The density and volume per atom of crystals with the fcc structure

This table lists the density and volume per atom of 14 crystals with the fcc structure. All values were calculated with BLYP+D4 in VASP.

```
crystal  density (g/cm³)  volume per atom (Å³)
Ir                  22.0                 14.51
Pt                  20.6                 15.72
W                   18.6                 16.39
Au                  18.2                 17.98
Hf                  13.2                 22.51
Rh                  12.4                 13.82
Pd                  11.5                 15.41
Pb                  10.9                 31.65
Ag                  10.3                 17.40
Ni                   9.1                 10.71
Nb                   8.2                 18.80
Sb                   7.4                 27.49
Ti                   4.6                 17.15
Al                   2.8                 15.87
```

In this set, Pb has the largest volume per atom: 31.65 Å³. Ni lies at the other end, with 10.71 Å³. In this table, knowing the density of a crystal tells you little about its volume per atom. The two are not clearly linked. We compute density as mean atomic mass over volume per atom. The units u and Å³ give u/Å³. Times 1.6605, this becomes g/cm³.